For 19 crystals that contain aluminium I calculated the band gaps with r2SCANh, using VASP. The results are in the table below. I used structures that had already been relaxed with PBE. Mean atomic masses are not from the calculations but from the formulas.

```
crystal              mean atomic mass (u)  band gap (eV)
AlIn3Sb4 (P-43m)                   107.31           0.75
AlGa2Sb3 (P6_3mc)                   88.62           0.84
Al2GaSb3 (P3m1)                     81.49           1.19
AlIn3SbP3 (Amm2)                    73.27           1.02
AlIn3P4 (P-43m)                     61.92           2.07
La2LuAlO6 (Pm)                      57.58           4.54
Al4SbAs3 (P-43m)                    56.81           1.57
LaScAlBiO6 (R3)                     51.58           3.45
TaAlO4 (P-4m2)                      45.32           4.24
Y2Sc3AlIn2N8 (Pmm2)                 42.58           1.97
AlGaIn2O6 (R3)                      42.23           3.41
LaYAl2O6 (P-3m1)                    37.78           4.84
Al2GaInN4 (P1)                      36.82           2.97
AlGa3O6 (R3)                        33.21           4.61
Y2Sc3Al3N8 (Pmm2)                   31.61           1.58
Sc2AlGaO6 (R3)                      28.26           5.90
ScAlN2 (P4/mmm)                     24.99           1.84
ScAl3N4 (Cm)                        22.74           4.89
ScAl3N4 (Cc)                        22.74           4.94
```

I see a general tendency for a higher mean atomic mass to go with a smaller band gap. One exception is La2LuAlO6: its mean atomic mass is higher than that of Y2Sc3Al3N8 (57.58 u against 31.61 u), yet its band gap is larger (4.54 eV against 1.58 eV). I also found TaAlO4 and ScAlN2 going against it. With 45.32 u against 24.99 u, TaAlO4 has a higher mean atomic mass than ScAlN2, while its band gap of 4.24 eV is larger than that of ScAlN2, which is 1.84 eV. Of all entries, Sc2AlGaO6 has the largest band gap, at 5.90 eV, and AlIn3Sb4 has the smallest, at 0.75 eV.